**Computed density, effective electron mass, lattice parameter a and minimum direct gap, crystals of space group P3m1**

Calculated density, effective electron mass, lattice parameter a and minimum direct gap for 13 crystals of space group P3m1 are tabulated here. Method: LDA, program: Quantum ESPRESSO.

```
crystal     density (g/cm³)  electron mass (mₑ)  a (Å)  minimum direct gap (eV)
TiSi2C3               3.548                0.93   3.13                      0.6
CaZnSeS               3.611                0.19   4.05                      1.8
MgZnSe2               4.389                0.12   4.03                      1.6
YScN2                 4.551                0.69   3.80                      1.9
GaBSbP                5.231                0.36   3.71                      0.9
ScInN2                5.450                0.21   3.50                      1.6
BeCd2Te2Se            5.727                0.10   4.23                      0.5
LaScO3                5.855                1.01   3.65                      3.8
MgZnHgTe3             6.031                0.05   4.43                      0.4
CdPbTe2               6.266                0.29   4.53                      1.3
HfSi2C3               6.344                0.69   3.20                      0.5
YScInN3               6.529                0.47   3.29                      1.9
LaInO3                7.253                0.28   3.71                      1.7
```

The effective electron mass spans 0.05 mₑ (MgZnHgTe3) to 1.01 mₑ (LaScO3). In most cases a larger effective electron mass comes with a smaller lattice parameter a. The comparison between YScN2 and ScInN2 breaks the pattern. The effective electron mass is 0.69 mₑ for YScN2 and 0.21 mₑ for ScInN2, but the lattice parameter a of YScN2, 3.80 Å, is larger than the 3.50 Å found for ScInN2. A further exception: CdPbTe2 has the larger effective electron mass (0.29 mₑ against 0.12 mₑ), yet its lattice parameter a is larger than that of MgZnSe2 (4.53 Å against 4.03 Å). Of the entries, 3 contain zinc. Their effective electron mass averages 0.12 mₑ, that of the others 0.50 mₑ.

With LDA, volumes usually come out slightly too small and densities slightly too large.